HSE06 calculations in the unnamed code give the maximum gap near the Fermi level and maximum atomic spin moment of the 9 point defects in crystals that contain yttrium listed here. The crystal structures come from an earlier relaxation with r2SCAN.

| crystal | crystal structure | defect | max. gap near the Fermi level (eV) | max. spin moment of an atom (μB) |
|---|---|---|---|---|
| YGa2N3 | P3m1 | Y vacancy, cell of 23 atoms | 1.9 | 0.210 |
| YAlO3 | R32 | Ge-doped, cell of 40 atoms | 2.4 | 0.194 |
| Y2Ti2O7 | Fd-3m | Li interstitial, cell of 45 atoms | 3.3 | 0.197 |
| Y2Sc4O9 | R3 | Y vacancy (7-fold site), cell of 59 atoms | 3.8 | 0.728 |
| YGaO3 | Pnma | Cd-doped, cell of 40 atoms | 4.3 | 0.223 |
| Y2ScAlO6 | R3 | Y vacancy (site 2 of 2), cell of 39 atoms | 4.8 | 0.674 |
| LaY3O6 | P3m1 | Ca-doped, cell of 40 atoms | 5.0 | 0.419 |
| LaYO3 | R32 | Ba-doped, cell of 30 atoms | 5.2 | 0.165 |
| YScTa2O8 | P2 | Hf-doped, cell of 48 atoms | 5.5 | 0.103 |

The maximum atomic spin moment does not follow the maximum gap near the Fermi level in any clear way here. The maximum gap near the Fermi level is largest for Hf-doped YScTa2O8 and smallest for the Y vacancy in YGa2N3, at 5.5 eV and 1.9 eV.